We calculate the band gaps of 10 crystals that contain tantalum with HSE06, using VASP 6.6.1, and collect the values in the table below. All calculations use structures relaxed beforehand with PBEsol. We take the mean atomic mass from the formula, not from the calculations.

```
crystal    structure  mean atomic mass (u)  band gap (eV)
TaAlO4       P-42_1m                 45.32           5.07
ScTaO4          P2/c                 48.32           5.76
TaFeO4         I-4m2                 50.13           3.45
NaTaO3          Pnma                 50.39           4.09
Sr2TaGaO6      Fm-3m                 52.19           5.54
YTaO4           P2/c                 55.64           5.60
TaCu3S4        P-43m                 62.48           2.98
Ta2O5           C2/m                 63.13           3.61
TiTaPb2O6     P4/mmm                 73.92           0.00
TaTe4         P4/mcc                138.27           0.00
```

Where the mean atomic mass is higher, the band gap is mostly smaller. Counter to this tendency, the band gap of YTaO4 (5.60 eV) is larger than that of TaFeO4 (3.45 eV), even though the mean atomic mass of YTaO4 is higher (55.64 u vs 50.13 u).